Crystals that contain iron: elastic constant C33, elastic constant C12, elastic constant C44 and elastic constant C11

LAMMPS calculations at the EAM level gave the elastic constant C33, elastic constant C12, elastic constant C44 and elastic constant C11 of 10 crystals that contain iron shown in the table.

| crystal | C33 (GPa) | C12 (GPa) | C44 (GPa) | C11 (GPa) |
|---|---|---|---|---|
| Fe2NiCu (P4/mmm) | 153.7 | 44.0 | 86.92 | 230 |
| FeNi (P4/mmm) | 171.1 | 34.4 | 101.96 | 258 |
| Fe5Co2Pd3 (P4/mmm) | 171.3 | 119.1 | 94.73 | 233 |
| FeNi3Pd2 (P4mm) | 178.8 | 91.5 | 87.16 | 221 |
| Fe7Co4Ni3 (P4mm) | 183.0 | 148.6 | 117.77 | 183 |
| Fe6NiCu (P4/mmm) | 192.9 | 62.3 | 106.37 | 277 |
| FeCoNiPd (P4mm) | 202.8 | 159.4 | 104.17 | 178 |
| Fe5Co4Ni (P4/mmm) | 203.0 | 160.1 | 123.66 | 203 |
| Fe2Co2NiPt (P4mm) | 246.0 | 192.6 | 123.13 | 237 |
| Fe2CoNi (P-6m2) | 286.7 | 153.6 | 42.34 | 216 |

- Fe2CoNi has the highest elastic constant C33 (286.7 GPa) and Fe2NiCu the lowest (153.7 GPa).
- A higher elastic constant C33 usually goes together with a higher elastic constant C12 in this table.
- One exception is Fe6NiCu. Its elastic constant C33 is higher than that of Fe5Co2Pd3 (192.9 GPa against 171.3 GPa), but its elastic constant C12, 62.3 GPa, is lower than that of Fe5Co2Pd3, 119.1 GPa.
- Fe2CoNi and Fe5Co4Ni also deviate from the trend: Fe2CoNi has the higher elastic constant C33 (286.7 GPa against 203.0 GPa), but its elastic constant C12 is lower (153.6 GPa against 160.1 GPa).
- For the 6 crystals that contain cobalt, the mean elastic constant C33 is 215.5 GPa. The rest have a mean of 174.1 GPa.